The table below lists the shear modulus, volume per atom and effective electron mass of 18 crystals that contain selenium, all calculated with PBEsol in GPAW. It is worth remembering that calculations like these do not show which of the crystals can be made. Some exist only on paper.

```
crystal             shear modulus (GPa)  volume per atom (Å³)  electron mass (mₑ)
FeSeS (P2/m)                      112.7                14.633               1.844
Sr3SeO2 (P-3m1)                    42.0                20.633               0.455
Zn2SeS (R3m)                       31.5                20.719               0.132
AlCuSe2 (I-42d)                    29.1                21.413               0.110
ZnSe (zinc blende)                 28.9                22.370               0.093
Zn2TeSe (Pmc2_1)                   25.7                24.951               0.094
Zn3Te2Se (I-4m2)                   25.5                25.865               0.086
Zn2HgSeS2 (Imm2)                   25.4                22.046               0.082
Zn3HgSe2S2 (P3m1)                  25.4                22.303               0.086
ZnCdTeSe (Pmm2)                    19.4                27.810               0.065
MgZnCdSe3 (P3m1)                   18.0                25.445               0.100
Cd4Se3S (P-43m)                    16.4                27.114               0.061
Cd4TeSeS2 (Pmm2)                   16.0                27.565               0.067
Cd4TeSeS2 (I-42m)                  15.9                27.571               0.071
SiSe2 (I-42d)                      15.4                25.375               0.487
AlInTl2Se4 (I-42m)                 15.3                26.138               0.326
Mg2HgSe2S (I-4m2)                  15.1                25.769               0.131
KInSe2 (I4/mcm)                    14.0                27.537               0.212
```

The highest shear modulus in the table is that of FeSeS, at 112.7 GPa. At the other end stands KInSe2, with 14.0 GPa. On the whole, the volume per atom decreases as the shear modulus increases. Check ZnCdTeSe and Mg2HgSe2S for yourself. ZnCdTeSe has the higher shear modulus (19.4 GPa, against 15.1 GPa for Mg2HgSe2S), yet its volume per atom (27.810 Å³) is larger than that of Mg2HgSe2S (25.769 Å³).